Density of states near the Fermi level and outward shift of the neighbours across scandium vacancies

This table gives density of states near the Fermi level and outward shift of the neighbours for 10 scandium vacancies. Calculations done in the unnamed plane-wave code at the r2SCAN level.

| crystal | crystal structure | defect | DOS within 0.4 eV of the Fermi level (states/eV per atom) | mean outward shift of neighbours (Å) |
|---|---|---|---|---|
| Sc4GaPt3 | R-3m | Sc vacancy (8-fold site), cell of 31 atoms | 0.6 | -0.239 |
| Sc7Cl10 | C2/m | Sc vacancy (site 3 of 4), cell of 50 atoms | 0.5 | -0.223 |
| ScZrGa2Ge2 | Amm2 | Sc vacancy, cell of 35 atoms | 0.4 | -0.104 |
| Sc3AuRu2 | P4/mmm | Sc vacancy (13-fold site), cell of 23 atoms | 0.5 | -0.038 |
| ScAgSn | P-62m | Sc vacancy, cell of 26 atoms | 0.4 | -0.019 |
| Lu3ScS4 | Pm-3m | Sc vacancy, cell of 31 atoms | 0.4 | 0.020 |
| Sc5As4Se | I4/m | Sc vacancy (next to 5 As and 1 Se), cell of 29 atoms | 0.1 | 0.023 |
| ScN | rock salt | Sc vacancy, cell of 31 atoms | 0.3 | 0.129 |
| Sc8ZrN6 | R-3 | Sc vacancy (6-fold site), cell of 29 atoms | 0.4 | 0.161 |
| Sc3GeN2 | P6_3/mmc | Sc vacancy (6-fold site), cell of 35 atoms | 0.2 | 0.165 |

For density of states near the Fermi level, the Sc vacancy in Sc4GaPt3 is at the top with 0.6 states/eV per atom and the Sc vacancy in Sc5As4Se at the bottom with 0.1 states/eV per atom. Where the density of states near the Fermi level is higher, the outward shift of the neighbours is mostly smaller. The Sc vacancy in Sc8ZrN6 is an exception with respect to the Sc vacancy in Sc5As4Se. Its density of states near the Fermi level is higher (0.4 states/eV per atom against 0.1 states/eV per atom), but its outward shift of the neighbours is larger (0.161 Å against 0.023 Å).